# Results for crystals of space group P31m: formation energy, lattice parameter c and mean nearest-neighbour distance

Below are formation energy, lattice parameter c and mean nearest-neighbour distance for 6 crystals of space group P31m, as obtained from calculations with PBEsol in the unnamed code. The mean atomic mass is not a calculated result. It follows from the chemical formula.

```
crystal  formation energy (eV/atom)  mean atomic mass (u)  c (Å)  mean nearest-neighbour distance (Å)
Cd5NiO6                      -0.901                    60   5.58                                 2.06
Cd5CuO6                      -0.871                    60   5.59                                 2.08
MgCd5O6                      -1.285                    57   5.61                                 2.10
ZnCd5O6                      -1.085                    60   5.61                                 2.09
Zn6SeS5                      -0.797                    53   6.26                                 2.33
Zn6Se5S                      -0.689                    68   6.48                                 2.39
```

The data show a tendency for mean nearest-neighbour distance to increase with lattice parameter c: entries with a larger lattice parameter c mostly have a larger mean nearest-neighbour distance. The largest mean nearest-neighbour distance in the table belongs to Zn6Se5S (2.39 Å), the smallest to Cd5NiO6 (2.06 Å).